This entry collects the mean nearest-neighbour distance, energy above the bulk and minimum direct gap of 9 single layers that contain sulfur. All values come from rev-vdW-DF2 calculations run in VASP.

```
crystal       mean nearest-neighbour distance (Å)  energy above the bulk (J/m²)  minimum direct gap (eV)
GaInS3                                       2.35                          0.27                     2.00
PtSn2S6                                      2.48                          0.30                     1.82
Ge3SnAsS2Cl                                  2.48                          0.40                     0.59
ZrHf4S10                                     2.54                          0.33                     1.17
As4Te3S3                                     2.54                          0.42                     1.09
SnSeS                                        2.65                          0.30                     1.30
Ge2Sb2S5                                     2.69                          0.31                     0.75
Bi3SbTeSe3S2                                 2.84                          0.33                     1.15
BiSbTe2S                                     2.90                          0.38                     1.07
```

Sorting the table by energy above the bulk shows the minimum direct gap changing in the opposite direction in most cases, if not in all. Not every pair follows it, however. For As4Te3S3 the energy above the bulk is 0.42 J/m² and for Ge2Sb2S5 it is 0.31 J/m², so As4Te3S3 has the higher energy above the bulk, but its minimum direct gap of 1.09 eV is larger than the 0.75 eV found for Ge2Sb2S5. The largest minimum direct gap in the set belongs to GaInS3 (2.00 eV), and the smallest belongs to Ge3SnAsS2Cl (0.59 eV).